For 9 crystals that contain barium, the volume per atom and density were calculated with rigid-ion Morse, using LAMMPS 22 Jul 2025. The values are given in the table below. It should be noted that the mean atomic mass is taken from the formula rather than from the calculations.

| crystal | structure | mean atomic mass (u) | volume per atom (Å³) | density (g/cm³) |
|---|---|---|---|---|
| Ba2SrSn3O9 | P-3m1 | 57.49 | 13.85 | 6.9 |
| BaMgO2 | P4/mmm | 48.41 | 16.46 | 4.9 |
| Ba3Zr2TiO9 | P-3m1 | 52.42 | 14.06 | 6.2 |
| Ba3SrZr2Sn2O12 | I4mm | 55.57 | 14.31 | 6.4 |
| Ba2GeO4 | Pnma | 58.76 | 17.53 | 5.6 |
| Ba4ZrTiSn2O12 | I4/mmm | 55.89 | 13.88 | 6.7 |
| BaSr2CaZr4O12 | Imm2 | 45.48 | 14.41 | 5.2 |
| Ba2SrCaSn4O12 | I4/mmm | 53.46 | 13.62 | 6.5 |
| Ba3MgSn4O12 | Pmm2 | 55.16 | 13.80 | 6.6 |

The smallest volume per atom is obtained for Ba2SrCaSn4O12, with 13.62 Å³, and the largest for Ba2GeO4, with 17.53 Å³. For most entries, a higher density is accompanied by a smaller volume per atom. This does not hold for Ba2SrSn3O9 and Ba2SrCaSn4O12. The density of Ba2SrSn3O9 is higher (6.9 g/cm³ against 6.5 g/cm³), but its volume per atom is larger (13.85 Å³ against 13.62 Å³). Because density is the mean atomic mass divided by the volume per atom, the greater density of Ba2SrSn3O9 relative to Ba2SrCaSn4O12 is explained by its heavier atoms. Its mean atomic mass is 57.49 u, compared with 53.46 u for Ba2SrCaSn4O12, which more than offsets its larger volume per atom. A mean volume per atom of 13.89 Å³ is found for the 5 crystals that contain tin, compared with 15.62 Å³ for the rest.

The calculations do not establish that every crystal listed can be made. Some are hypothetical and exist only on paper.